**Density, formation energy and lattice parameter a for a set of crystals with the fluorite structure**

For 12 crystals with the fluorite structure, the density, formation energy and lattice parameter a were calculated with SevenNet-l3i5 in SevenNet, and the results are collected in the table. Mean atomic masses are given for reference. They follow from the chemical formulas and are not results of the calculations.

```
crystal  density (g/cm³)  mean atomic mass (u)  formation energy (eV/atom)  a (Å)
HfH2               11.33                  60.2                      -0.465  4.730
RhMo2               9.10                  98.3                       0.559  5.992
RuMo2               8.80                  97.7                       0.736  6.048
HfSe2               7.84                 112.1                      -1.027  6.582
SnO2                7.36                  50.2                      -1.395  5.143
HfCl2               6.65                  83.1                      -0.752  6.290
RuSi2               5.67                  52.4                      -0.315  5.688
ZrSe2               5.66                  83.1                      -1.081  6.637
ZrH2                5.53                  31.1                      -0.534  4.821
SiO2                4.15                  20.0                      -1.532  4.582
TiF2                4.08                  28.6                      -2.779  5.189
CaCl2               2.40                  37.0                      -2.388  6.746
```

The highest formation energy in the table belongs to RuMo2 (0.736 eV/atom), the lowest to TiF2 (-2.779 eV/atom). There is a tendency for a higher density to go with a higher formation energy. One counterexample is SnO2, whose density of 7.36 g/cm³ is higher than that of ZrH2 (5.53 g/cm³), although its formation energy, -1.395 eV/atom, is lower than the -0.534 eV/atom of ZrH2.